### Crystals of space group Ccce and their calculated density, lattice parameter c and lattice parameter b

Calculated density, lattice parameter c and lattice parameter b for 16 crystals of space group Ccce are given in the table. The calculations used PET-OMat-S as implemented in UPET.

| crystal | density (g/cm³) | c (Å) | b (Å) |
|---|---|---|---|
| AuSn4 | 8.44 | 6.62 | 12.1751 |
| In4Au | 8.37 | 6.54 | 12.2066 |
| PtSb4 | 8.84 | 6.48 | 12.2831 |
| IrSn4 | 9.34 | 6.46 | 11.3802 |
| CuSn4 | 7.15 | 6.35 | 12.4521 |
| NiSn4 | 7.58 | 6.32 | 11.7167 |
| In4Ni | 7.38 | 6.23 | 12.0442 |
| Mg4Pd | 3.02 | 6.19 | 11.4985 |
| Ga4Au | 8.20 | 5.78 | 11.6071 |
| Al4Pt | 5.64 | 5.65 | 11.4886 |
| AuSi4 | 6.25 | 5.62 | 10.4689 |
| Al4Au | 5.52 | 5.62 | 11.8133 |
| Al4Cu | 3.36 | 5.61 | 10.9280 |
| Ga4Ag | 6.61 | 5.61 | 12.2850 |
| Al4Pd | 4.03 | 5.56 | 11.6743 |
| Al4Co | 3.37 | 5.54 | 10.8589 |

There is a general tendency for the lattice parameter c to be larger in crystals whose density is higher, with some departures. This does not hold for Ga4Ag and Mg4Pd. Although the density of Ga4Ag is higher (6.61 g/cm³ compared with 3.02 g/cm³), its lattice parameter c is smaller (5.61 Å compared with 6.19 Å). Ga4Au and CuSn4 do not follow the tendency either. For Ga4Au the density is higher (8.20 g/cm³, as opposed to 7.15 g/cm³ for CuSn4), whereas its lattice parameter c is smaller, 5.78 Å compared with 6.35 Å. For the 5 crystals that contain aluminium, the density averages 4.38 g/cm³. The remaining crystals average 7.38 g/cm³.